### Computed maximum atomic spin moments for crystals of space group Cm

For 10 crystals of space group Cm, the maximum atomic spin moments were calculated with r2SCAN in VASP and are given in the table. The structures were not relaxed with the method used here but with PBE+U. The mean atomic mass is fixed by the formula of each crystal.

| crystal | mean atomic mass (u) | max. spin moment of an atom (μB) |
|---|---|---|
| Ta2CrO7 | 53 | 2.65 |
| Ni5B3O9F | 27 | 1.71 |
| Li4Co3Sn5O16 | 38 | 3.02 |
| CsMnFeO4 | 44 | 3.94 |
| LuFe4B3O10 | 33 | 3.67 |
| Li3Co3OF7 | 25 | 2.72 |
| Li4Mn5Sn3O16 | 33 | 4.43 |
| SrFeNiO4 | 38 | 3.87 |
| MgZnFe10O16 | 32 | 4.08 |
| Ti2MnCu2F14 | 29 | 4.61 |

The maximum atomic spin moment ranges from 1.71 μB for Ni5B3O9F to 4.61 μB for Ti2MnCu2F14. Within this table, the mean atomic mass cannot be read from the maximum atomic spin moment.